**Mean nearest-neighbour distance, density and density of states near the Fermi level of crystals of four elements**

For this table we took 9 crystals of four elements and ran PBEsol calculations in VASP to get their mean nearest-neighbour distance, density and density of states near the Fermi level. Mean atomic mass was taken straight from the formula rather than from the calculations.

```
crystal      structure  mean nearest-neighbour distance (Å)  density (g/cm³)  DOS within 0.2 eV of the Fermi level (states/eV per atom)  mean atomic mass (u)
Ti2TaNbN4         Pmm2                                 2.14              8.9                                                        0.4                  53.2
TaNb3C2N2         Pmm2                                 2.23              9.7                                                        0.5                  64.0
CoNiSiGe          P2_1                                 2.34              7.8                                                        0.4                  54.6
PdPt2RuSi4          Pm                                 2.41             10.2                                                        0.3                  88.7
In3B2Sb3As2        R3m                                 2.46              5.8                                                        0.3                  88.1
LaMnRuSi2        I-4m2                                 2.55              6.8                                                        0.5                  70.2
Mg2CdCu3Sb4      P-42m                                 2.67              5.8                                                        0.4                  83.9
TlCdSbS            R3m                                 2.67              6.3                                                        0.1                 117.7
InCuAgSn        Pmn2_1                                 2.69              8.5                                                        0.4                 101.2
```

There was a rough trend: a higher mean atomic mass tended to come with a larger mean nearest-neighbour distance. Take PdPt2RuSi4 and LaMnRuSi2. PdPt2RuSi4 had a higher mean atomic mass (88.7 u vs. 70.2 u) but a smaller mean nearest-neighbour distance (2.41 Å vs. 2.55 Å), which went against the trend. Of all the crystals, InCuAgSn had the largest mean nearest-neighbour distance, 2.69 Å, and Ti2TaNbN4 had the smallest mean nearest-neighbour distance, 2.14 Å.